For each of 9 crystals of space group P2_1/c that contain oxygen, the mean nearest-neighbour distance and density were calculated with PET-OMat-S using UPET and are given in the table below.

```
crystal    mean nearest-neighbour distance (Å)  density (g/cm³)
ZrO2                                     2.098            5.666
HfO2                                     2.080            9.982
LaTaO4                                   2.039            7.616
LiNbO3                                   1.920            3.903
TiO2                                     1.914            4.432
BaZrAl2O6                                1.887            4.478
MgVBiO5                                  1.881            5.182
SnSe2O6                                  1.775            3.912
MnSe2O6                                  1.766            3.874
```

- The mean nearest-neighbour distance is largest for ZrO2, at 2.098 Å, and smallest for MnSe2O6, at 1.766 Å.
- Crystals with a higher density mostly have a larger mean nearest-neighbour distance as well.
- One exception is MgVBiO5 against LiNbO3: MgVBiO5 has the higher density (5.182 g/cm³ against 3.903 g/cm³), yet its mean nearest-neighbour distance is smaller (1.881 Å against 1.920 Å).
- Series with one element exchanged down a group: TiO2 1.914 Å, ZrO2 2.098 Å, HfO2 2.080 Å. The mean nearest-neighbour distance follows no single direction.